## Computed surface energy and band gap for a set of films that contain potassium

We calculated the surface energy and band gap of 11 films that contain potassium with PBE in Quantum ESPRESSO 7.5. The results are collected in the table below.

```
crystal        crystal structure    film  surface energy (J/m²)  band gap (eV)
KHg2(110)                   Imma   6.7 Å                   0.22          0.000
KSb(010)                  P2_1/c  14.2 Å                   0.33          0.000
KFe2As2(101)              I4/mmm   7.2 Å                   0.78          0.000
KFeSe2(001)                 C2/c  10.4 Å                   0.43          0.000
K5Ca2Bi3(100)             I4/mmm   5.7 Å                   0.23          0.337
KMgAs(100)                P4/nmm   4.6 Å                   0.40          1.053
K3GaP2(110)                 C2/c  21.8 Å                   0.20          1.133
Rb2KCrF6(110)              Fm-3m   9.5 Å                   0.35          1.881
KScBr4(010)                 Cmmm  10.6 Å                   0.02          2.554
CsKSnCl6(110)              F-43m  11.2 Å                   0.07          2.570
KBr(001)               rock salt   6.7 Å                   0.10          4.376
```

As a rule of thumb for this table, the higher the surface energy, the smaller the band gap. Not every pair of crystals follows it. The tendency does not hold for KMgAs(100) and KHg2(110). For KMgAs(100), the surface energy is 0.40 J/m² and the band gap is 1.053 eV. For KHg2(110), they are 0.22 J/m² and 0.000 eV. So KMgAs(100) has the higher surface energy but the larger band gap. The tendency also fails for Rb2KCrF6(110) and K5Ca2Bi3(100). Rb2KCrF6(110) has the higher surface energy of the two (0.35 J/m² and 0.23 J/m²), yet the band gap of Rb2KCrF6(110), 1.881 eV, is larger than the 0.337 eV of K5Ca2Bi3(100). Among these crystals, the surface energy ranges from 0.02 J/m² for KScBr4(010) to 0.78 J/m² for KFe2As2(101).